# Crystals that contain chlorine, computed minimum direct gaps

The table lists the minimum direct gaps of 7 crystals that contain chlorine, calculated with r2SCAN+D3(BJ) in the unnamed code. The structures used here were first relaxed with PBE+D3(BJ). Mean atomic mass is taken from the formula, not from the calculations.

| crystal | structure | minimum direct gap (eV) | mean atomic mass (u) |
|---|---|---|---|
| TiCl4 | C2/c | 2.741 | 38 |
| Ti2Cd2P3Cl3 | C2/m | 0.782 | 52 |
| Sc2Br3Cl3 | R3 | 3.670 | 54 |
| Zr2Cd2P3Cl3 | C2/m | 1.045 | 61 |
| HfCl4 | C2/c | 4.296 | 64 |
| HfNCl | R-3m | 2.889 | 76 |
| AuBiCl4 | Cmmm | 1.229 | 91 |

Range of the minimum direct gap: from 0.782 eV for Ti2Cd2P3Cl3 to 4.296 eV for HfCl4. The minimum direct gap and the mean atomic mass show no consistent connection here.